Below are 8 crystals that contain zinc. The band gaps shown for them are PBE+SOC results from VASP 6.6.1. The atoms were not relaxed in these runs. That step had been done before, with PBEsol. The mean atomic mass is given by the composition. The calculations do not produce it.

```
crystal,mean atomic mass (u),band gap (eV)
ZnSiBi2 (P4/mmm),128,0.0
ZnCdTe2 (P-4m2),108,0.7
ZnCdTe2 (P3m1),108,0.6
MgZnTe2 (P-4m2),86,1.4
ZnSiSb2 (P4/mmm),84,0.0
ZnSe (wurtzite),72,1.3
ZnSiAs2 (P4/mmm),61,0.0
ZnSiP2 (P4/mmm),39,0.0
```

Take the 4 crystals that contain silicon as one group. Their band gap averages 0.0 eV. Everything else averages 1.0 eV. The mean atomic mass and the band gap do not track each other here. Knowing one tells you little about the other.